This table reports calculated density, mean nearest-neighbour distance and minimum direct gap for 14 crystals that contain mercury. The calculations were made with LDA in CP2K. The column of mean atomic masses is derived from the formulas alone.

```
crystal	density (g/cm³)	mean atomic mass (u)	mean nearest-neighbour distance (Å)	minimum direct gap (eV)
HgPbTe2 (P3m1)	7.2	166	2.8588	0.560
Hg3Pb2Te5 (I-4m2)	7.3	165	2.8864	0.575
HgPbI4 (R-3m)	6.9	153	3.0846	1.589
ZnCd2HgTe4 (Pm)	6.5	125	2.7059	0.385
Ga2HgTe4 (I-4)	6.6	121	2.6457	0.811
MgCdHgTe3 (P3m1)	5.9	120	2.7887	0.382
Hg3Pb2S5 (I-4m2)	7.0	118	2.6035	0.486
Zn4HgTe5 (R3m)	6.4	110	2.6250	0.561
HgF (I4/mmm)	10.6	110	2.1573	2.389
Cd2HgS3 (Imm2)	5.9	87	2.5135	0.323
Zn5HgSe6 (Pm)	6.1	83	2.4323	0.566
Cd3HgS4 (P-43m)	5.6	83	2.5132	0.458
MgCdHgS3 (P3m1)	5.0	72	2.4822	0.560
Mg3HgSe2S2 (P3m1)	4.2	62	2.4938	0.921
```

As a tendency, the mean nearest-neighbour distance and the mean atomic mass rise together: the crystals whose mean nearest-neighbour distance is larger are mostly those whose mean atomic mass is higher. The tendency does not hold for Cd3HgS4 and HgF. The mean nearest-neighbour distance is 2.5132 Å for Cd3HgS4 and 2.1573 Å for HgF, so it is larger for Cd3HgS4, whereas the mean atomic mass of Cd3HgS4 (83 u) is lower than that of HgF (110 u).

HgPbI4 and HgPbTe2 also depart from the tendency. Although the mean nearest-neighbour distance of HgPbI4 is larger, at 3.0846 Å compared with 2.8588 Å for HgPbTe2, its mean atomic mass (153 u) is lower than that of HgPbTe2 (166 u). The mean nearest-neighbour distance ranges from 2.1573 Å for HgF to 3.0846 Å for HgPbI4. LDA generally gives slightly smaller volumes than measured, and hence slightly higher densities.